# Elastic constant C13, elastic constant C33, Poisson's ratio and lattice parameter a across crystals of space group P-3m1 that contain sulfur

I ran PET-OMat-S calculations in UPET on 9 crystals of space group P-3m1 that contain sulfur, and the table below collects their elastic constant C13, elastic constant C33, Poisson's ratio and lattice parameter a.

```
crystal    C13 (GPa)  C33 (GPa)  Poisson's ratio   a (Å)
LiCu4S4         10.9      75.52           0.3608  3.7973
Sr3SeS2         28.8      77.48           0.2258  4.3430
NaIrS2          36.2      90.61           0.2792  3.6773
Sr2MgS3         34.8      97.90           0.2701  4.0962
Cu4AgS4         43.9     108.40           0.4166  3.8226
Nb2InAsS4       28.6     142.01           0.3452  3.3238
MnZnS2          46.1     144.05           0.4080  3.6483
Nb2GaAsS4       28.2     161.51           0.4000  3.3081
Nb2AlAsS4       39.4     235.53           0.3131  3.2916
```

Crystals with a higher elastic constant C33 mostly have a smaller lattice parameter a, though not in every case. I note an exception in Sr2MgS3 and LiCu4S4. The elastic constant C33 is 97.90 GPa for Sr2MgS3 and 75.52 GPa for LiCu4S4, and the lattice parameter a is 4.0962 Å and 3.7973 Å, so the lattice parameter a of Sr2MgS3 is larger. Cu4AgS4 compared with NaIrS2 is a further case. Its elastic constant C33 is higher (108.40 GPa vs. 90.61 GPa), and its lattice parameter a is nevertheless larger (3.8226 Å vs. 3.6773 Å). The highest elastic constant C33 in the table belongs to Nb2AlAsS4, at 235.53 GPa, and the lowest to LiCu4S4, at 75.52 GPa. Down the group, the elastic constant C33 drops step by step: Nb2AlAsS4 235.53 GPa, Nb2GaAsS4 161.51 GPa, Nb2InAsS4 142.01 GPa.